The table below lists the elastic constant C44 and maximum zone-centre phonon frequency without LO shift of 10 crystals that contain sulfur, as calculated with Stillinger-Weber in LAMMPS 22 Jul 2025.

```
crystal,C44 (GPa),"max. phonon at Γ, no LO shift (cm⁻¹)"
Zn3HgS4 (P3m1),21,460.1
Cd3SeS2 (P3m1),35,371.6
Zn5HgSe3S3 (P3m1),31,438.4
Hg3SeS2 (R3),20,342.1
Hg6TeSe4S (P3m1),17,330.6
Hg6Te3Se2S (P3m1),15,321.4
CdHg4S5 (P3m1),24,368.8
Cd5Te2Se2S (R3m),24,345.6
Hg6TeSe3S2 (P3m1),17,333.7
ZnHgS2 (P-4m2),20,441.6
```

On the whole, crystals with a higher maximum zone-centre phonon frequency without LO shift also have a higher elastic constant C44. Consider, as a counterexample, Zn3HgS4 and Cd3SeS2. The maximum zone-centre phonon frequency without LO shift is 460.1 cm⁻¹ for Zn3HgS4 and 371.6 cm⁻¹ for Cd3SeS2, whereas the elastic constant C44 is 21 GPa and 35 GPa, so the elastic constant C44 of Zn3HgS4 is lower despite its higher maximum zone-centre phonon frequency without LO shift. The maximum zone-centre phonon frequency without LO shift hardly distinguishes Cd3SeS2 (371.6 cm⁻¹) from CdHg4S5 (368.8 cm⁻¹). The elastic constant C44, however, does: 35 GPa for Cd3SeS2, 24 GPa for CdHg4S5. Of the crystals in the table, Zn3HgS4 has the highest maximum zone-centre phonon frequency without LO shift, at 460.1 cm⁻¹, and Hg6Te3Se2S the lowest, at 321.4 cm⁻¹.